# Calculated minimum optical phonon frequency and basal-plane lattice thermal conductivity at 300 K for crystals of space group I-4

The following data cover 9 crystals of space group I-4. For each, the table gives the minimum optical phonon frequency and basal-plane lattice thermal conductivity at 300 K, calculated with PET-OMat-S in UPET.

| crystal | min. optical phonon at Γ (cm⁻¹) | basal-plane lattice thermal conductivity at 300 K (W/(m K)) |
|---|---|---|
| Sc2AlGaN4 | 220.5 | 38.29 |
| LiBePS4 | 110.8 | 7.04 |
| LiZnPS4 | 82.4 | 3.95 |
| Cu2ZnSnSe4 | 57.1 | 5.36 |
| ZnCu2PbSe4 | 57.0 | 3.66 |
| GaCuHg2S4 | 39.4 | 1.32 |
| GaCuHg2Se4 | 30.4 | 1.23 |
| GaCuHg2Te4 | 27.2 | 1.31 |
| Hg2GeSnAs4 | 20.2 | 1.03 |

The minimum optical phonon frequency ranges from 20.2 cm⁻¹ for Hg2GeSnAs4 to 220.5 cm⁻¹ for Sc2AlGaN4. Broadly, the minimum optical phonon frequency follows the basal-plane lattice thermal conductivity at 300 K: a higher basal-plane lattice thermal conductivity at 300 K mostly goes with a higher minimum optical phonon frequency. Compare Cu2ZnSnSe4 with LiZnPS4: the basal-plane lattice thermal conductivity at 300 K of Cu2ZnSnSe4 is higher (5.36 W/(m K) against 3.95 W/(m K)), while its minimum optical phonon frequency is lower (57.1 cm⁻¹ against 82.4 cm⁻¹). This runs against the tendency. Consider GaCuHg2S4 39.4 cm⁻¹, GaCuHg2Se4 30.4 cm⁻¹, GaCuHg2Te4 27.2 cm⁻¹. Here one element moves down its group while the rest stay the same, and the minimum optical phonon frequency decreases each time. The 4 crystals that contain mercury have a mean minimum optical phonon frequency of 29.3 cm⁻¹. For the others the mean is 105.6 cm⁻¹.